Below are 16 crystals that contain tungsten with their band gaps. The values come from HSE06 calculations in the unnamed code. Before these calculations, the structures were relaxed with r2SCAN+rVV10. The mean atomic mass is fixed by the formula and is not an output of the calculations.

| crystal | mean atomic mass (u) | band gap (eV) |
|---|---|---|
| WTe2 (P6_3/mmc) | 146 | 1.25 |
| W3Te5Se (Cm) | 141 | 1.35 |
| W3Te5S (Cm) | 136 | 1.28 |
| W4Te5Se3 (Cm) | 134 | 1.32 |
| WMoTe4 (Cm) | 132 | 1.31 |
| W4Te3Se3S2 (P3m1) | 118 | 0.28 |
| PtWSe4 (P3m1) | 116 | 0.00 |
| Ta2WTe2Se2S2 (P3m1) | 114 | 0.00 |
| W4Te3S5 (Cm) | 107 | 1.21 |
| WSe3 (Cmcm) | 105 | 0.00 |
| W3Te2S4 (P1) | 104 | 1.43 |
| Ag2WSe4 (I-42m) | 102 | 1.69 |
| ZrWSe4 (P3m1) | 98 | 0.00 |
| WMo2Te2Se2S2 (P3m1) | 95 | 0.00 |
| WMoSeS3 (Pm) | 76 | 1.38 |
| WO2 (fluorite) | 72 | 0.00 |

Across this table, the band gap gives no clear guide to the mean atomic mass.